## Calculated elastic constant C44 and shear modulus for crystals of two elements

The values in the table were obtained from PBEsol calculations in VASP and cover the elastic constant C44 and shear modulus of 9 crystals of two elements. The mean atomic mass in the table was not a result of the calculations but followed from the formula of each crystal.

```
crystal,C44 (GPa),mean atomic mass (u),shear modulus (GPa)
Sc2O3 (P-3m1),98,27.6,41.0
Ge3N4 (P6_3/m),66,39.1,80.0
Ge3N4 (Fd-3m),225,39.1,168.2
Si3Sn (R-3m),39,50.7,44.1
YN (rock salt),126,51.5,128.8
HgH2 (rutile),8,67.5,6.7
Hf3N4 (I-43d),47,84.5,22.8
TaAg4 (I4/m),57,122.5,39.3
CdPt7 (Fm-3m),88,184.7,71.3
```

Of the crystals in the table, Ge3N4 (Fd-3m) had the highest shear modulus, at 168.2 GPa, and HgH2 the lowest shear modulus, at 6.7 GPa. Across the table, the elastic constant C44 was generally higher for crystals whose shear modulus was higher.

The tendency did not hold for Ge3N4 (P6_3/m) and Sc2O3. Although the shear modulus of Ge3N4 (P6_3/m) was higher (80.0 GPa, compared with 41.0 GPa), its elastic constant C44 came out lower (66 GPa, compared with 98 GPa). A mean shear modulus of 100.0 GPa was found for the 4 crystals that contain nitrogen, and one of 40.5 GPa for all others.